This table collects calculated values of minimum direct gap and effective electron mass for 9 crystals that contain gallium. The calculations used PBE as implemented in FLEUR MaX-R8.1.

```
crystal            minimum direct gap (eV)  electron mass (mₑ)
AlGaCu2O4 (P-3m1)                      1.9                0.52
ScGaCu2O4 (P-3m1)                      1.3                0.46
Sc2GaInO6 (R3)                         3.1                0.43
YScGaN3 (P3m1)                         1.8                0.37
Ga2InN3 (P-3m1)                        1.1                0.22
YGaN2 (P3m1)                           1.0                0.13
GaInN2 (Cm)                            0.4                0.05
Ga4As3P (Amm2)                         0.4                0.03
Ga5As4P (I-4)                          0.4                0.03
```

The effective electron mass broadly follows the minimum direct gap. One exception is Sc2GaInO6. Its minimum direct gap of 3.1 eV exceeds the 1.9 eV of AlGaCu2O4, but its effective electron mass (0.43 mₑ) is smaller than that of AlGaCu2O4 (0.52 mₑ). A mean effective electron mass of 0.47 mₑ holds for the 3 crystals that contain oxygen. The rest have a mean of 0.14 mₑ.

A calculation of this kind does not prove that a crystal can be made. Some of the crystals here exist only on paper.